### Crystals of space group P2_1/c, with band gap, volume per atom and effective electron mass

This table holds calculated band gap, volume per atom and effective electron mass for 17 crystals of space group P2_1/c. The method is r2SCAN, and the program is VASP. The mean atomic mass is not a calculated result. It follows from the formula.

| crystal | band gap (eV) | mean atomic mass (u) | volume per atom (Å³) | electron mass (mₑ) |
|---|---|---|---|---|
| BaPbS2 | 1.934 | 102.16 | 31.2 | 0.288 |
| Ba2ZrHfS6 | 1.447 | 73.67 | 24.8 | 0.321 |
| K6Si2O7 | 4.257 | 26.85 | 17.0 | 0.486 |
| NaHSO4 | 6.540 | 17.15 | 11.6 | 0.548 |
| NaTeHO4 | 3.020 | 30.80 | 13.4 | 0.561 |
| Na3LuF6 | 6.437 | 35.79 | 13.6 | 0.564 |
| Rb2SnI6 | 0.960 | 116.78 | 44.4 | 0.564 |
| GeS2O6 | 3.973 | 25.86 | 13.0 | 0.640 |
| K2SnBr6 | 2.216 | 75.15 | 33.6 | 0.657 |
| CaCdC2O6 | 4.436 | 27.25 | 12.2 | 0.770 |
| ZrGeO4 | 3.167 | 37.98 | 11.0 | 0.800 |
| I2O5 | 3.201 | 47.69 | 15.4 | 0.821 |
| KAuCl4 | 1.628 | 62.98 | 28.3 | 0.908 |
| CaMg2WO6 | 3.420 | 36.85 | 11.5 | 1.064 |
| SiS2O6 | 5.942 | 20.91 | 12.2 | 1.976 |
| ScOF | 5.024 | 26.65 | 11.5 | 2.586 |
| NaCO2 | 3.784 | 16.75 | 11.6 | 2.594 |

- The volume per atom ranges from 11.0 Å³ for ZrGeO4 up to 44.4 Å³ for Rb2SnI6.
- Crystals with a higher mean atomic mass mostly have a larger volume per atom too.
- Compare ZrGeO4 and GeS2O6. The mean atomic mass of ZrGeO4 is higher, 37.98 u against 25.86 u, but its volume per atom is smaller: 11.0 Å³ against 13.0 Å³.
- The 11 crystals that contain oxygen have a mean volume per atom of 12.8 Å³. The others average 29.3 Å³.

Some of these crystals exist only on paper, and calculations like these do not tell whether all of them can be made.